## Calculated maximum gap near the Fermi level, change in volume per atom and distance to the site's neighbours of point defects in crystals that contain gallium

Calculations with r2SCAN in the unnamed code gave the maximum gap near the Fermi level, change in volume per atom and distance to the site's neighbours of 19 point defects in crystals that contain gallium, which are listed here.

| crystal | crystal structure | defect | max. gap near the Fermi level (eV) | change in volume (%) | mean distance to neighbours (Å) |
|---|---|---|---|---|---|
| GaInO3 | P6_3/mmc | 25% Al | 2.3 | -1.356 | 1.891 |
| GaN | zinc blende | O-doped, cell of 32 atoms | 1.9 | 1.338 | 2.027 |
| Ga2BP3 | Cc | S-doped, cell of 36 atoms | 1.3 | -0.126 | 2.039 |
| AlGa4P5 | Imm2 | 20% C | 1.4 | -9.112 | 2.041 |
| Sc2AlGaO6 | R3 | Zn-doped, cell of 40 atoms | 4.5 | 0.434 | 2.075 |
| GaAgO2 | Pna2_1 | Pb-doped, cell of 32 atoms | 1.1 | 3.136 | 2.158 |
| Al2Ga4P5N | C2 | 8.33% Ge | 0.8 | 0.457 | 2.289 |
| Ga5InN6 | P3m1 | As-doped, cell of 36 atoms | 1.1 | 4.279 | 2.296 |
| GaInCu2O4 | Pmma | Pb-doped, cell of 32 atoms | 0.4 | 5.295 | 2.299 |
| Ga3InP4 | Amm2 | Zn-doped, cell of 32 atoms | 1.5 | -1.877 | 2.339 |
| GaCd2CuS4 | I-42m | Mg-doped, cell of 40 atoms | 0.9 | 2.276 | 2.471 |
| GaSb | zinc blende | Cu-doped, cell of 32 atoms | 0.4 | -1.253 | 2.518 |
| Al2Ga4AsP5 | Pmm2 | 12.5% Cd | 1.6 | 1.779 | 2.530 |
| Sc2GaInN4 | P3m1 | Se-doped, cell of 32 atoms | 1.3 | 4.920 | 2.554 |
| AlGa2P3 | Imm2 | Te-doped, cell of 30 atoms | 1.8 | 2.224 | 2.671 |
| AlGaIn2As2P2 | Fmm2 | Pb-doped, cell of 32 atoms | 0.5 | 2.903 | 2.733 |
| AlGaIn2Sb3As | Cm | Sn-doped, cell of 32 atoms | 0.3 | 1.021 | 2.795 |
| GaInHgTe4 | I-4 | Cd-doped, cell of 35 atoms | 1.1 | -0.646 | 2.827 |
| SrGa2Te4 | Cccm | Ag-doped, cell of 28 atoms | 0.4 | -1.805 | 3.653 |

Pb-doped GaInCu2O4 shows the largest change in volume per atom, 5.295 %, while AlGa4P5 with 20% C shows the smallest change in volume per atom, -9.112 %. Sorting by the maximum gap near the Fermi level does not bring the change in volume per atom into any recognizable order.